All entries are calculated values: the Young's modulus and heat capacity at 300 K of 19 crystals that contain hafnium, computed with PET-OMAD-S using UPET 0.3.1.

```
crystal	Young's modulus (GPa)	isobaric heat capacity at 300 K (J/(K·mol of atoms))
HfTi2B6 (R-3m)	510	15.6
HfV2B6 (R-3m)	512	15.7
Hf2TiB6 (R-3m)	497	16.3
HfTa3B8 (P6/mmm)	462	16.8
Hf2TiC2N (P-3m1)	427	18.6
Hf2TiC3 (P-3m1)	404	18.7
HfTiC2 (P4/mmm)	394	18.8
HfNb3C4 (Pm-3m)	383	18.9
Hf2TiN3 (I4/mmm)	393	19.3
ZrHf2C3 (I4/mmm)	369	19.4
HfBe (CsCl type)	191	20.9
ScHfNi4Si4 (Cmmm)	169	22.2
HfNiSi (Pnma)	251	22.6
HfNiSi (half-Heusler)	212	22.7
HfS2 (P2_1/c)	107	22.7
HfS2 (Fd-3m)	72	22.8
Hf4SiGe3S4 (I-42m)	192	23.1
HfAlCu2 (Heusler)	115	24.0
HfW2 (cubic Laves)	216	24.1
```

A higher Young's modulus is, for most entries, accompanied by a lower heat capacity at 300 K. HfW2 and HfS2 (P2_1/c) run counter to this tendency. With 216 GPa, HfW2 has a higher Young's modulus than HfS2 (P2_1/c) with 107 GPa, but a higher heat capacity at 300 K: 24.1 J/(K·mol of atoms) compared with 22.7 J/(K·mol of atoms). A further deviation concerns HfNiSi (half-Heusler). Its Young's modulus is higher than that of ScHfNi4Si4 (212 GPa against 169 GPa), but its heat capacity at 300 K is nevertheless higher, at 22.7 J/(K·mol of atoms) compared with 22.2 J/(K·mol of atoms) for ScHfNi4Si4. Among these crystals, HfW2 has the highest heat capacity at 300 K (24.1 J/(K·mol of atoms)) and HfTi2B6 the lowest heat capacity at 300 K (15.6 J/(K·mol of atoms)). Averaged over the 4 crystals that contain boron, the heat capacity at 300 K is 16.1 J/(K·mol of atoms). For the remaining crystals the mean is 21.3 J/(K·mol of atoms).